The table below lists 12 silicon-doped crystals. For each crystal it gives the change in volume per atom and distance to the site's neighbours. All values were calculated with r2SCAN in the unnamed plane-wave code.

| crystal | crystal structure | defect | change in volume (%) | mean distance to neighbours (Å) |
|---|---|---|---|---|
| Al2PN | R3m | Si-doped, cell of 52 atoms | −0.59 | 1.79 |
| Cu3N | ReO3 type | Si-doped, cell of 32 atoms | −0.16 | 2.32 |
| Ga5As4P | Imm2 | Si-doped, cell of 30 atoms | −0.25 | 2.38 |
| ZnTe | wurtzite | Si-doped, cell of 36 atoms | −1.62 | 2.40 |
| Li5NCl2 | R-3m | Si-doped, cell of 32 atoms | 10.08 | 2.40 |
| PbTiO3 | P4mm | Si-doped, cell of 30 atoms | 7.55 | 2.42 |
| CdSnAs2 | P-4m2 | Si-doped, cell of 32 atoms | −0.32 | 2.57 |
| In5Sb4P | R3m | Si-doped, cell of 30 atoms | −1.82 | 2.59 |
| InSb | wurtzite | Si-doped, cell of 36 atoms | −1.55 | 2.61 |
| Ga3In2Sb5 | C2 | Si-doped, cell of 30 atoms | 0.95 | 2.64 |
| MgTe | wurtzite | Si-doped, cell of 36 atoms | −0.55 | 2.72 |
| Mn3Al10 | P6_3/mmc | Si-doped, cell of 26 atoms | −0.50 | 2.81 |

Which crystal has the largest distance to the site's neighbours? The answer is Si-doped Mn3Al10, with 2.81 Å. The smallest distance to the site's neighbours is found for Si-doped Al2PN, with 1.79 Å. We looked for a connection between the change in volume per atom and the distance to the site's neighbours. In this table, none is clearly visible. Some crystals contain nitrogen. There are 3 of them. On average, their distance to the site's neighbours is 2.17 Å. For the others, the average is 2.57 Å.